Calculated substitution energy and density of states near the Fermi level of point defects in crystals that contain silicon

For each of 16 point defects in crystals that contain silicon, the table shows the substitution energy and density of states near the Fermi level. These figures were computed with PBE, using GPAW.

| crystal | crystal structure | defect | substitution energy (eV) | DOS within 0.4 eV of the Fermi level (states/eV per atom) |
|---|---|---|---|---|
| Si3Ge4Sn | R3m | Al-doped, cell of 32 atoms | -0.103 | 0.092 |
| SiGe2Sn3 | P3m1 | Al-doped, cell of 24 atoms | 0.122 | 0.140 |
| SiGe | Iba2 | Al-doped, cell of 32 atoms | 0.091 | 0.143 |
| W3MoSi8 | Pmmm | In-doped, cell of 24 atoms | 2.409 | 0.197 |
| TaW3Si8 | I4/mmm | As-doped, cell of 24 atoms | 0.869 | 0.222 |
| Si3GeC2 | I-4m2 | Bi-doped, cell of 30 atoms | 3.524 | 0.243 |
| CoNi3Si8 | Pm-3m | Mn-doped, cell of 24 atoms | 0.410 | 0.265 |
| TaPt4MoSi6 | Pm | Ga-doped, cell of 24 atoms | 0.193 | 0.265 |
| Pt2MoSi3 | Pmc2_1 | Zn-doped, cell of 24 atoms | 2.021 | 0.266 |
| TaSiC2 | P3m1 | Sb-doped, cell of 32 atoms | 3.607 | 0.308 |
| ZrTiSi4 | F222 | Ta-doped, cell of 36 atoms | 0.071 | 0.335 |
| Co3NiSi4 | R3 | Mn-doped, cell of 32 atoms | -0.155 | 0.362 |
| NbSiC2 | P6_3mc | Sc-doped, cell of 32 atoms | -0.747 | 0.365 |
| TiSi | Pnma | As-doped, cell of 32 atoms | 0.354 | 0.430 |
| VCo2Si6 | P-3m1 | Sn-doped, cell of 36 atoms | 1.024 | 0.487 |
| Mo3Si | Pm-3n | Al-doped, cell of 32 atoms | 0.243 | 0.505 |

Sorted by substitution energy, the crystals show no orderly pattern in their densities of states near the Fermi level. Splitting the table helps here. The 4 crystals that contain germanium have a mean density of states near the Fermi level of 0.154 states/eV per atom, the others one of 0.334 states/eV per atom. Defect energies are for neutral defects, with atoms exchanged with the pure elements.